**Crystals of the WC type and their calculated density of states near the Fermi level, formation energy, Fermi velocity and lattice parameter c**

The table gives the density of states near the Fermi level, formation energy, Fermi velocity and lattice parameter c calculated for 8 crystals of the WC type. The calculations were performed with the unnamed code at the HSE06 level.

| crystal | DOS within 0.2 eV of the Fermi level (states/eV per atom) | formation energy (eV/atom) | mean Fermi velocity (×10⁵ m/s) | c (Å) |
|---|---|---|---|---|
| AgPt | 0.31 | -0.07 | 11.2 | 4.833 |
| AgPd | 0.36 | -0.10 | 7.7 | 4.641 |
| CuAg | 0.25 | 0.11 | 14.1 | 4.501 |
| YTe | 1.17 | -1.50 | 3.2 | 4.018 |
| LuTe | 0.85 | -1.29 | 4.5 | 3.974 |
| TiTe | 0.18 | -0.73 | 2.6 | 3.609 |
| TaC | 0.66 | -0.26 | 4.4 | 2.855 |
| NbC | 0.65 | -0.22 | 4.3 | 2.844 |

- The lowest formation energy is obtained for YTe, with -1.50 eV/atom, and the highest for CuAg, with 0.11 eV/atom.
- On the whole, crystals with a higher Fermi velocity are found to have a higher formation energy.
- A deviation is observed for LuTe compared with NbC. Its Fermi velocity is higher (4.5 ×10⁵ m/s against 4.3 ×10⁵ m/s), but its formation energy (-1.29 eV/atom) is lower than that of NbC (-0.22 eV/atom).